**A survey of band gap on the k-point mesh and volume per atom in crystals that contain manganese**

For 11 crystals that contain manganese we collect here the band gap on the k-point mesh and volume per atom, obtained from calculations with PBE+U in VASP. A gap below 0.1 eV counts as zero. The mean atomic mass column needs no calculation, since it is fixed by the formula of each crystal.

```
crystal               gap on the k-point mesh (eV)  mean atomic mass (u)  volume per atom (Å³)
Ba2Mn6O13 (C2/m)                               0.0                 38.68                 12.70
Mn2InAsO6 (Cmcm)                               0.2                 39.56                 15.25
Li2MnP2O8 (C2/c)                               1.0                 19.90                 11.69
SrMn2Ru2O9 (Cmcm)                              0.0                 38.83                 13.90
NaMnTl2O3 (P4_2/mnm)                           0.8                 76.38                 18.84
DyYMn2O6 (P3)                                  0.0                 45.73                 12.88
MnSbPO5 (C2/m)                                 2.8                 35.96                 12.63
LiNbMnO4 (P4_322)                              2.8                 31.25                 12.14
Mn5NiO8 (P1)                                   0.9                 32.96                 11.41
LiMnInF6 (P321)                                2.9                 32.30                 13.08
MnCd2FeF10 (P2_1/c)                            2.2                 37.54                 14.86
```

- There is a general tendency for the band gap on the k-point mesh to be smaller where the mean atomic mass is higher.
- A counterexample is provided by NaMnTl2O3 and Ba2Mn6O13. With a mean atomic mass of 76.38 u, NaMnTl2O3 lies above Ba2Mn6O13 at 38.68 u, but its band gap on the k-point mesh, at 0.8 eV, is larger than the 0.0 eV found for Ba2Mn6O13.
- If we separate out the 3 crystals that contain lithium, their mean band gap on the k-point mesh comes to 2.2 eV, while the rest average 0.9 eV.